Below you'll find 14 crystals that contain indium with their effective hole mass and effective electron mass. These are calculated values. The method was RPBE, run in GPAW. Before these calculations, the structures were relaxed with PBE. Unlike the other columns, the mean atomic mass is fixed by the formula.

```
crystal         structure  hole mass (mₑ)  electron mass (mₑ)  mean atomic mass (u)
CsInTeSe             Fmmm            0.62                0.44                   114
AlInAs2               R3m            0.10                0.04                    73
Ga2In4AsP5             Pm            0.13                0.05                    69
Al2In4AsP5             Pm            0.38                0.10                    62
AlGaInP3               Cm            0.26                0.13                    51
Ga3In4BN8              Pm            0.16                0.08                    49
LiInS2                R3m            0.85                0.21                    46
Y3Sc2InN6            P3m1            0.44                0.33                    46
YScAlInN4              Cm            0.65                0.44                    41
Sc5In2N7             C2/m            0.88                0.48                    39
YAl2InO6               R3            1.67                0.38                    35
Sc3InO6                Cm            2.83                0.64                    35
Li2In2SiGe3O12         P1            2.84                0.38                    34
Al3InO6                Cm            5.63                0.35                    29
```

Crystals with a larger effective hole mass mostly have a lower mean atomic mass. It is a tendency, not a strict rule. CsInTeSe and Ga3In4BN8 go against this. CsInTeSe has the larger effective hole mass, 0.62 mₑ against 0.16 mₑ. Yet its mean atomic mass is higher, 114 u against 49 u.

Averaged over the 4 crystals that contain oxygen, the effective hole mass is 3.24 mₑ. For the rest it is 0.45 mₑ. Al3InO6 has the largest effective hole mass in the table, at 5.63 mₑ. AlInAs2 has the smallest, at 0.10 mₑ.